### Calculated electron affinity and band gap for films that contain aluminium

Here are 6 films that contain aluminium, and for each one we've got the electron affinity and band gap, computed with rVV10 using Quantum ESPRESSO. All structures had already been relaxed with PBEsol before these calculations.

```
crystal       crystal structure                    film  electron affinity (eV)  band gap (eV)
AlN(10-10)             wurtzite                  13.5 Å                   3.188            2.6
Al2InP3(100)              I-4m2                   7.9 Å                   4.319            1.3
Al2AsP(110)                   –   8 Å, P at the surface                   4.394            1.2
Al2CS(11-20)                R3m                   6.9 Å                   3.815            1.2
AlAs(110)                     –  8 Å, As at the surface                   4.318            1.1
Al2SbAs(110)                  –  8 Å, Sb at the surface                   4.304            0.5
```

Sorting by band gap doesn't put electron affinity in any recognisable order here. Take the 3 crystals that contain arsenic: mean electron affinity 4.339 eV. The others: mean electron affinity 3.774 eV. The range of electron affinity runs from 3.188 eV for AlN(10-10) up to 4.394 eV for Al2AsP(110).